# Crystals that contain niobium: calculated formation energy and density of states near the Fermi level

For 14 crystals that contain niobium, the formation energy and density of states near the Fermi level were calculated in Quantum ESPRESSO at the PBEsol level and are listed below. Mean atomic mass in the table comes from the chemical formula, not from the calculations.

\begin{tabular}{lrrr}
\hline
crystal & formation energy (eV/atom) & mean atomic mass (u) & DOS within 0.2 eV of the Fermi level (states/eV per atom) \\
\hline
BaNbAl2O6 (I-42m) & -2.621 & 38.0 & 0.590 \\
Ti2NbCN2 (Imm2) & -1.458 & 38.1 & 0.365 \\
ZrNb2C3 (P-3m1) & -0.753 & 52.2 & 0.313 \\
Nb2Mo2CO3 (P3m1) & -1.051 & 54.7 & 0.518 \\
HfNbO4 (Cmmm) & -3.022 & 55.9 & 0.481 \\
Nb3VWC5 (R3m) & -0.443 & 57.4 & 0.457 \\
HfTiNb2C4 (R3m) & -0.806 & 57.5 & 0.305 \\
HfTi2NbSi4 (Pmmm) & -0.532 & 59.9 & 0.570 \\
NbNi4 (I4/m) & -0.220 & 65.5 & 1.108 \\
Nb2CrFe (P4/mmm) & -0.013 & 73.4 & 0.733 \\
Li2NbBiSe6 (R-3) & -0.503 & 79.0 & 0.627 \\
NbAs (rock salt) & -0.274 & 83.9 & 0.871 \\
NbPtSiP (P4/nmm) & -0.484 & 86.8 & 0.391 \\
HfNb (R-3m) & 0.229 & 135.7 & 1.419 \\
\hline
\end{tabular}

Crystals with a higher mean atomic mass mostly have a higher formation energy as well, though not in every case. One exception: NbPtSiP has the higher mean atomic mass (86.8 u against 65.5 u for NbNi4), yet its formation energy (-0.484 eV/atom) is lower than that of NbNi4 (-0.220 eV/atom). Averaged over the 3 crystals that contain oxygen, the formation energy is -2.231 eV/atom, against -0.478 eV/atom for the rest. Of all entries, HfNb has the highest formation energy at 0.229 eV/atom, while HfNbO4 has the lowest at -3.022 eV/atom.

As a caveat, a calculation of this type cannot confirm that all of these crystals can be made. Some are known only on paper.